The entries in the table are the volume per atom and formation energy of 11 crystals that contain oxygen, computed with SevenNet-0 in SevenNet. The mean atomic mass in the table is not a result of the calculations but follows directly from the chemical formula.

```
crystal              mean atomic mass (u)  volume per atom (Å³)  formation energy (eV/atom)
Rb2CuAuO2 (C2/m)                     77.2                 26.03                      -0.932
BaAg2O2 (I4_1/amd)                   77.0                 19.48                      -1.180
KLaHf2O6 (Amm2)                      63.1                 14.11                      -3.333
KAgO (I4/mmm)                        54.3                 23.18                      -0.840
HfNb2O6 (P4_2/mnm)                   51.1                 12.48                      -2.792
Ca3ZrHf2O9 (P4/mmm)                  47.5                 14.03                      -3.218
Al2GaInO6 (R32)                      33.5                 10.20                      -2.302
Zn2Al3GaO8 (R-3m)                    29.2                 10.02                      -2.442
SiGeO4 (Pnc2)                        27.5                  8.65                      -2.076
BeO (wurtzite)                       12.5                  7.01                      -2.772
NaH6SO6F (R3)                        11.7                  8.39                      -1.160
```

Crystals with a larger volume per atom tend to have a higher mean atomic mass as well, although the trend is not without exceptions. KAgO and BaAg2O2 go against this trend. KAgO has the larger volume per atom of the two (23.18 Å³ against 19.48 Å³), yet its mean atomic mass, 54.3 u, is lower than that of BaAg2O2, 77.0 u. The largest volume per atom in the table belongs to Rb2CuAuO2 (26.03 Å³), the smallest to BeO (7.01 Å³).